Below are the maximum zone-centre phonon frequency without LO shift, density of states near the Fermi level and mean nearest-neighbour distance of 19 crystals that contain germanium. None of these numbers are measured. They come from r2SCAN calculations done in VASP.

```
crystal      structure  max. phonon at Γ, no LO shift (cm⁻¹)  DOS within 0.2 eV of the Fermi level (states/eV per atom)  mean nearest-neighbour distance (Å)
InGe       zinc blende                                 168.6                                                      0.663                                 2.66
YPdGe     half-Heusler                                 179.4                                                      1.014                                 2.77
BaGe2        CdI2 type                                 212.2                                                      0.099                                 2.85
CoGe2         fluorite                                 224.5                                                      0.428                                 2.42
TaGe2           I4/mmm                                 226.3                                                      0.259                                 2.76
GeSn          wurtzite                                 238.5                                                      0.016                                 2.65
ThNi2Ge2        I4/mmm                                 251.2                                                      0.532                                 2.53
TaWGe2          P4/mmm                                 260.5                                                      0.715                                 2.59
TiCo2Ge        Heusler                                 268.8                                                      0.205                                 2.51
CrCo2Ge        Heusler                                 275.1                                                      0.479                                 2.46
CoGe             P2_13                                 299.1                                                      0.428                                 2.35
TiGe         NiAs type                                 308.6                                                      0.385                                 2.62
TaSiGe2          P-4m2                                 327.3                                                      0.742                                 2.44
MgIr2Ge        Heusler                                 345.8                                                      0.342                                 2.64
SiGe2Pb          P-4m2                                 358.9                                                      0.056                                 2.51
GePb2C           P-4m2                                 430.7                                                      0.270                                 2.48
Si7Ge               R3                                 448.2                                                      0.055                                 2.36
Si2GeC            Pmm2                                 609.7                                                      0.065                                 2.09
Si4GeC3          P-43m                                 665.5                                                      0.111                                 1.99
```

Looking at the maximum zone-centre phonon frequency without LO shift, the range runs from 168.6 cm⁻¹ for InGe up to 665.5 cm⁻¹ for Si4GeC3. If you compare mean nearest-neighbour distances and maximum zone-centre phonon frequencies without LO shift, the crystals with the larger mean nearest-neighbour distances mostly have the lower maximum zone-centre phonon frequencies without LO shift. An example that does not fit is MgIr2Ge against CoGe2: 2.64 Å against 2.42 Å in mean nearest-neighbour distance, but 345.8 cm⁻¹ against 224.5 cm⁻¹ in maximum zone-centre phonon frequency without LO shift, so the maximum zone-centre phonon frequency without LO shift of MgIr2Ge is higher. GePb2C and CoGe are another exception: GePb2C has the larger mean nearest-neighbour distance of the two (2.48 Å against 2.35 Å), yet its maximum zone-centre phonon frequency without LO shift is higher, at 430.7 cm⁻¹ compared with 299.1 cm⁻¹ for CoGe. Averaged over the 3 entries that contain carbon, the maximum zone-centre phonon frequency without LO shift is 568.6 cm⁻¹, compared with 274.6 cm⁻¹ for the remaining ones.